### Minimum direct gaps for crystals of space group I4_1md

CP2K was used with PBE to calculate the minimum direct gaps of the 8 crystals of space group I4_1md tabulated below. Geometry relaxation was done separately with PBEsol, and the resulting structures were used as they stood. Unlike the other columns, the mean atomic mass comes straight from the composition and involves no calculation of the crystal.

| crystal | minimum direct gap (eV) | mean atomic mass (u) |
|---|---|---|
| ScTaO4 | 3.52 | 48.32 |
| HfSiO4 | 3.37 | 45.10 |
| HfTiO4 | 2.51 | 48.39 |
| SnSiO4 | 2.27 | 35.13 |
| Ga2TeS2 | 2.12 | 66.23 |
| TiSiO4 | 1.56 | 23.32 |
| GeSnO4 | 0.96 | 42.56 |
| NbN | 0.68 | 53.46 |

The mean atomic mass of a crystal here gives little indication of its minimum direct gap. The largest minimum direct gap in the table belongs to ScTaO4 (3.52 eV), and the smallest to NbN (0.68 eV).